The minimum direct gaps of 17 crystals of two elements are listed below. They were computed with Quantum ESPRESSO 7.5, using WC. Before these calculations, the structures were relaxed with PBEsol. The mean atomic mass depends only on the formula, not on the calculations.

| crystal | structure | minimum direct gap (eV) | mean atomic mass (u) |
|---|---|---|---|
| ZnTe | wurtzite | 1.28 | 96.5 |
| Ta2S5 | Pbam | 0.59 | 74.6 |
| CsO | P-62m | 2.08 | 74.5 |
| HfO2 | fluorite | 3.85 | 70.2 |
| HfO2 | Pca2_1 | 4.69 | 70.2 |
| HfO2 | rutile | 4.00 | 70.2 |
| Ta2O5 | Pbam | 2.98 | 63.1 |
| PdP2 | C2/c | 0.57 | 56.1 |
| ZrS2 | P4_2/nmc | 0.79 | 51.8 |
| RbO | P-62m | 2.10 | 50.7 |
| SnO2 | rutile | 0.84 | 50.2 |
| Cu2O | Pn-3m | 0.57 | 47.7 |
| Co3O4 | Fd-3m | 0.19 | 34.4 |
| TiO2 | Pbcn | 2.73 | 26.6 |
| TiO2 | P2_1/c | 2.29 | 26.6 |
| Al2O3 | R-3c | 6.05 | 20.4 |
| SiO2 | P6_222 | 5.81 | 20.0 |

Of all crystals in the table, Al2O3 has the largest minimum direct gap, at 6.05 eV. The smallest minimum direct gap belongs to Co3O4, at 0.19 eV. The data give no clear trend between the minimum direct gap and the mean atomic mass. The 13 crystals that contain oxygen have a mean minimum direct gap of 2.94 eV. For the others, the mean is 0.81 eV.